# A comparison of degree of spin polarisation near the Fermi level and formation energy among crystals that contain nitrogen

This screening covered 11 crystals that contain nitrogen. Their degree of spin polarisation near the Fermi level and formation energy were computed with PBE in CP2K 2026.2 and are collected in the table.

| crystal | structure | degree of spin polarisation (%) | formation energy (eV/atom) |
|---|---|---|---|
| Hf2CrN3 | I4/mmm | 9.4 | −1.49 |
| ZrHf2CrN4 | Pmm2 | 18.8 | −1.47 |
| TaCrN2 | P4/mmm | 20.4 | −0.84 |
| HfTiCrN3 | Imm2 | 21.5 | −1.38 |
| Hf3CrC2N2 | P4mm | 23.9 | −1.18 |
| Mn3GaN | Pm-3m | 28.2 | −0.31 |
| Fe3RuN | C2 | 30.7 | 0.19 |
| ZrVN2 | Pmm2 | 37.2 | −1.11 |
| Ta2CrN3 | P-62m | 58.0 | −1.08 |
| HfCr2CN2 | P3m1 | 61.5 | −0.71 |
| Fe2Ni2N | P4/mmm | 65.5 | −0.02 |

The degree of spin polarisation near the Fermi level ranges from 9.4 % for Hf2CrN3 to 65.5 % for Fe2Ni2N. Crystals with a higher degree of spin polarisation near the Fermi level tend to have a higher formation energy as well, though not without exceptions. The trend has exceptions. Ta2CrN3 has a higher degree of spin polarisation near the Fermi level than Mn3GaN (58.0 % against 28.2 %), yet its formation energy, −1.08 eV/atom, is lower than that of Mn3GaN, −0.31 eV/atom.